# Calculated change in volume per atom and distance to the site's neighbours of point defects in crystals that contain magnesium

Calculated values of change in volume per atom and distance to the site's neighbours are given below for 10 point defects in crystals that contain magnesium. All were obtained with SevenNet-0 in SevenNet.

\begin{tabular}{lrrrr}
\hline
crystal & crystal structure & defect & change in volume (\%) & mean distance to neighbours (Å) \\
\hline
MgHgSe2 & P3m1 & 5.56\% Sb & 1.11 & 2.78 \\
Mg2AlAgS4 & I-42m & Na-doped, cell of 40 atoms & 1.02 & 2.65 \\
Ba3MgNb2O9 & P-3m1 & 16.7\% Ti & -0.68 & 2.04 \\
CaMgFeH6 & F-43m & In-doped, cell of 36 atoms & 7.62 & 1.88 \\
YbMg2BiSb & P3m1 & 16.7\% K & 2.29 & 3.47 \\
MgZn2O3 & Pmm2 & 6.25\% Ag & 1.19 & 2.27 \\
MgZn5Cd2O8 & P3m1 & Ga-doped, cell of 48 atoms & -0.27 & 1.91 \\
MgZnSeS & P3m1 & 25\% Fe & 0.13 & 2.45 \\
Mg2TeSe & Pmn2\_1 & As-doped, cell of 32 atoms & -0.92 & 2.57 \\
Mg2VO4 & spinel & As-doped, cell of 28 atoms & 4.49 & 2.22 \\
\hline
\end{tabular}

The distance to the site's neighbours is largest for YbMg2BiSb with 16.7% K, with 3.47 Å, and smallest for In-doped CaMgFeH6, with 1.88 Å. The distance to the site's neighbours and the change in volume per atom do not appear to be related in any clear way here. A similar distance to the site's neighbours does not imply a similar change in volume per atom: In-doped CaMgFeH6 and Ga-doped MgZn5Cd2O8, with 1.88 Å and 1.91 Å, have a change in volume per atom of 7.62 % and -0.27 %, respectively.